The table lists ionisation energy and minimum direct gap for 9 films with (010) faces, all calculated at the PBEsol level with GPAW. All calculations start from structures relaxed with PBE.

| crystal | crystal structure | film | ionisation energy (eV) | minimum direct gap (eV) |
|---|---|---|---|---|
| Ga2InAs3(010) | Imm2 | 12.5 Å | 4.8 | 0.7 |
| CuSbSe2(010) | Pnma | 8.1 Å | 4.7 | 0.9 |
| BeCd2Se2S(010) | Imm2 | 18.4 Å | 5.5 | 1.2 |
| Bi2Sb2Te3Se3(010) | Cm | 4.2 Å | 4.8 | 1.6 |
| Zn2Cd3S5(010) | Cm | 6.0 Å | 6.0 | 1.9 |
| GaAlN2(010) | Pmc2_1 | 11.0 Å | 5.8 | 2.2 |
| Cd4Te3Se(010) | Cm | 4.6 Å | 5.6 | 2.3 |
| ZrHfO4(010) | Pmmn | 7.2 Å | 6.0 | 3.6 |
| SiO2(010) | Pna2_1 | 10.7 Å | 7.9 | 4.0 |

- A higher ionisation energy tends to come with a larger minimum direct gap in this set.
- Compare Zn2Cd3S5(010) with Cd4Te3Se(010). The ionisation energy of Zn2Cd3S5(010) is 6.0 eV, that of Cd4Te3Se(010) 5.6 eV, and yet the minimum direct gap of Zn2Cd3S5(010) (1.9 eV) is smaller than that of Cd4Te3Se(010) (2.3 eV).
- Of all entries, SiO2(010) has the highest ionisation energy (7.9 eV) and CuSbSe2(010) the lowest (4.7 eV).